For 11 crystals that contain tin, the table shows the minimum direct gaps. These were obtained from rev-vdW-DF2 calculations in VASP. Unlike the other columns, the mean atomic mass comes from the formula alone.

```
crystal	mean atomic mass (u)	minimum direct gap (eV)
ZrSnF6 (P2/c)	40.5	4.1
Si3SnO6 (R3)	29.9	1.9
GeSn3O4 (I4mm)	61.6	1.8
GeSnS3 (P2_1/c)	57.5	1.5
WSnO5 (Pmc2_1)	54.6	1.5
MgSnO2 (Amm2)	43.8	1.4
MgGeSn4O6 (P4mm)	55.6	1.1
PbSnS2 (Pmc2_1)	97.5	1.0
ZnSn7S8 (Cm)	72.1	0.9
SnPbO2 (Pmma)	89.5	0.6
SnPbSeS (P-6m2)	109.2	0.4
```

The minimum direct gap and the mean atomic mass tend to move in opposite directions. Where the minimum direct gap is larger, the mean atomic mass is mostly lower. The tendency fails for GeSn3O4 and MgSnO2. Of the two, GeSn3O4 has the larger minimum direct gap, with 1.8 eV against 1.4 eV. But the mean atomic mass of GeSn3O4 is higher: 61.6 u against 43.8 u. Among the crystals, 3 contain lead. Their mean minimum direct gap is 0.7 eV, against 1.8 eV for the rest.